### Crystals of space group P6_3: calculated density and volume per atom

Listed below are 7 crystals of space group P6_3 with their density and volume per atom, all calculated with PBE using GPAW 26.7.0.

| crystal | density (g/cm³) | volume per atom (Å³) |
|---|---|---|
| NaInGeS4 | 2.63 | 30.5 |
| Si3P4 | 2.26 | 21.8 |
| SnSiO4 | 2.95 | 19.8 |
| SiGeO4 | 2.66 | 17.1 |
| InI3O9 | 4.79 | 17.1 |
| FeI3O9 | 4.74 | 15.7 |
| AlI3O9 | 4.75 | 14.8 |

Of all entries, InI3O9 has the highest density (4.79 g/cm³) and Si3P4 the lowest density (2.26 g/cm³). The volume per atom tends to fall as the density rises across the table.

The tendency does not hold for InI3O9 and FeI3O9. Although InI3O9 has a higher density, 4.79 g/cm³ against 4.74 g/cm³, its volume per atom of 17.1 Å³ is larger than the 15.7 Å³ of FeI3O9. All densities here are computed as mean atomic mass divided by volume per atom. Masses are in u and volumes in Å³. The factor 1.6605 converts the result to g/cm³. NaInGeS4 and SiGeO4 have nearly the same density (2.63 g/cm³ and 2.66 g/cm³) but clearly different volumes per atom (30.5 Å³ and 17.1 Å³). Crystals that contain iodine, 3 in number, have a mean density of 4.76 g/cm³, while the rest average 2.62 g/cm³.